Here we list 8 crystals that contain tungsten together with their effective electron mass, mean nearest-neighbour distance and formation energy. The values are results of r2SCAN+D3(BJ) calculations that we run in VASP 6.6.1. The formula gives the mean atomic mass, so no calculation enters it.

```
crystal         mean atomic mass (u)  electron mass (mₑ)  mean nearest-neighbour distance (Å)  formation energy (eV/atom)
WTeSe (P6_3mc)                   130                0.47                                 2.60                       -0.32
W2TeSe2S (Cm)                    114                0.51                                 2.50                       -0.55
WAsBr (P6_3mc)                   113                0.51                                 2.57                       -0.10
WMoSe4 (Pmma)                     99                0.66                                 2.53                       -0.68
WMoSe4 (P-6m2)                    99                0.55                                 2.53                       -0.68
WMoTeS3 (Cm)                      84                0.55                                 2.45                       -0.79
WMoSe2S2 (Pm)                     84                0.64                                 2.44                       -0.85
WMo3S8 (Cm)                       61                0.73                                 2.40                       -1.04
```

WTeSe shows the largest mean nearest-neighbour distance in the table, at 2.60 Å, while WMo3S8 has the smallest, at 2.40 Å. In most cases, a larger mean nearest-neighbour distance goes together with a higher formation energy. Compare WMoSe4 (Pmma) with W2TeSe2S: WMoSe4 (Pmma) has the larger mean nearest-neighbour distance, 2.53 Å against 2.50 Å, while its formation energy of -0.68 eV/atom is lower than the -0.55 eV/atom of W2TeSe2S.